Using VASP at the PBE level, we calculated the mean nearest-neighbour distance and density of states near the Fermi level of 13 films with (0001) faces. The values are listed below.

| crystal | crystal structure | film | mean nearest-neighbour distance (Å) | DOS within 0.2 eV of the Fermi level (states/eV per atom) |
|---|---|---|---|---|
| Pb(0001) | hcp | 17.9 Å | 3.470 | 0.53 |
| Mg3Cd(0001) | P6_3/mmc | 12.7 Å | 3.128 | 0.42 |
| Zr(0001) | hcp | 15.4 Å | 3.099 | 1.33 |
| Ti(0001) | hcp | 18.6 Å | 2.805 | 1.41 |
| HfPd3(0001) | P6_3/mmc | 7.0 Å | 2.753 | 0.37 |
| Mg3Au(0001) | P-3c1 | 4.3 Å | 2.749 | 0.48 |
| In3Ni2(0001) | P-3m1 | 5.4 Å | 2.699 | 0.71 |
| NbMo2(0001) | CdI2 type | 14.0 Å | 2.672 | 0.82 |
| Zn(0001) | hcp | 12.3 Å | 2.663 | 0.17 |
| GaMoSi(0001) | P3_212 | 13.2 Å | 2.575 | 0.65 |
| FeCo2(0001) | – | 12 Å, Co at the surface | 2.480 | 1.26 |
| Co(0001) | – | 14 Å, Co at the surface | 2.444 | 0.91 |
| Mg3Ni2O5(0001) | – | 11 Å, Ni at the surface | 2.034 | 0.37 |

The density of states near the Fermi level and the mean nearest-neighbour distance do not appear to be related in any clear way for these crystals. Averaged over the 3 crystals that contain magnesium, the density of states near the Fermi level is 0.42 states/eV per atom. The remaining crystals average 0.82 states/eV per atom.